For 13 crystals of space group P4/mmm, the elastic constant C13 and density were calculated with SevenNet-0. The program used was SevenNet. The table below shows the results. Unlike the other columns, the mean atomic mass is fixed by the formula and needs no calculation.

```
crystal	C13 (GPa)	density (g/cm³)	mean atomic mass (u)
TaCu2Rh	122.61	12.161	102.74
Ti2Ta2NbRu5	214.46	11.276	105.59
HfTaO4	146.85	10.942	70.57
ZrHfN2	166.69	10.301	74.43
Ti2Ta2Co5Ni	174.38	10.222	81.10
Fe2Co3Ni5	148.94	8.731	58.20
Ba2TiTaO6	96.54	7.245	59.95
ZrTiCN	109.92	5.957	41.28
Sr2TiNbO6	99.54	5.261	41.20
Sr2CrHgS4	18.33	4.196	69.51
Ca2TiNbO6	102.01	4.190	31.69
K6IBrO2	9.41	2.603	47.34
YHF2	22.61	2.531	31.98
```

Among these crystals, the elastic constant C13 ranges from 9.41 GPa for K6IBrO2 to 214.46 GPa for Ti2Ta2NbRu5. As a rule of thumb for this table, the higher the elastic constant C13, the higher the density. Not every pair of crystals follows it. Compare Ti2Ta2Co5Ni and TaCu2Rh. Ti2Ta2Co5Ni has the higher elastic constant C13, 174.38 GPa against 122.61 GPa. Its density, however, is lower: 10.222 g/cm³ against 12.161 g/cm³. The 5 crystals that contain tantalum have a mean elastic constant C13 of 150.97 GPa. The mean for the other crystals is 84.68 GPa.